We calculated the substitution energy, distance to the site's neighbours and density of states near the Fermi level of 8 arsenic-doped crystals with r2SCAN, using the unnamed plane-wave code, and collected the results in this table.

| crystal | crystal structure | defect | substitution energy (eV) | mean distance to neighbours (Å) | DOS within 0.4 eV of the Fermi level (states/eV per atom) |
|---|---|---|---|---|---|
| La5Sb3 | P6_3/mcm | As-doped, cell of 32 atoms | -0.2 | 3.48 | 0.930 |
| La4BiSb | I4mm | As-doped, cell of 30 atoms | -0.1 | 3.30 | 1.072 |
| Zr3Ti3SiGe2 | P-62m | As-doped, cell of 54 atoms | -1.1 | 2.81 | 0.632 |
| Ti3Ta2Si3 | Ama2 | As-doped, cell of 32 atoms | 0.0 | 2.77 | 0.714 |
| Ti2CuSb3 | P-4m2 | As-doped, cell of 24 atoms | -0.4 | 2.73 | 0.650 |
| Ta2WMoP4 | Amm2 | As-doped, cell of 24 atoms | 1.0 | 2.55 | 0.323 |
| Si5C | C2/m | As-doped, cell of 36 atoms | -0.8 | 2.15 | 0.090 |
| RuO2 | P4_2/mnm | As-doped, cell of 24 atoms | 0.1 | 1.88 | 0.544 |

The largest distance to the site's neighbours in the table belongs to As-doped La5Sb3, at 3.48 Å, and the smallest distance to the site's neighbours belongs to As-doped RuO2, at 1.88 Å. The distance to the site's neighbours and the density of states near the Fermi level mostly move together, so a larger distance to the site's neighbours usually means a higher density of states near the Fermi level. Compare As-doped La5Sb3 with As-doped La4BiSb. Although the distance to the site's neighbours of As-doped La5Sb3 is larger (3.48 Å against 3.30 Å), its density of states near the Fermi level is lower, at 0.930 states/eV per atom against 1.072 states/eV per atom. The 3 crystals that contain antimony have a mean distance to the site's neighbours of 3.17 Å, the others one of 2.43 Å. The defect energies are for neutral defects, with atoms taken from or given to the pure elements.